**Computed electron affinity, ionisation energy and minimum direct gap of films with (010) faces**

We calculated the electron affinity, ionisation energy and minimum direct gap of 7 films with (010) faces with PBEsol, using CP2K, and the results are collected in the table. Before these calculations, the structures had been relaxed with a different method, PBE.

| crystal | crystal structure | film | electron affinity (eV) | ionisation energy (eV) | minimum direct gap (eV) |
|---|---|---|---|---|---|
| TaTlS3(010) | Pnma | 7.1 Å | 3.920 | 5.94 | 2.0 |
| HfPbS3(010) | Pnma | 3.8 Å | 4.341 | 6.56 | 2.3 |
| HfTiO4(010) | Pc | 10.0 Å | 4.455 | 7.42 | 3.0 |
| Zr3HfO8(010) | Immm | 10.4 Å | 4.488 | 7.07 | 2.7 |
| Ta2O5(010) | Cmmm | 19.7 Å | 4.776 | 5.66 | 1.9 |
| SiO2(010) | Cc | 8.8 Å | 4.890 | 6.68 | 1.8 |
| Si2GeN4(010) | P2_1/m | 7.5 Å | 5.107 | 6.00 | 0.9 |

The electron affinity spans from 3.920 eV for TaTlS3(010) up to 5.107 eV for Si2GeN4(010). There is an inverse tendency here: a larger electron affinity usually comes with a smaller minimum direct gap. HfTiO4(010) does not fit this tendency: its electron affinity is larger than that of TaTlS3(010) (4.455 eV against 3.920 eV), yet its minimum direct gap is larger (3.0 eV against 2.0 eV).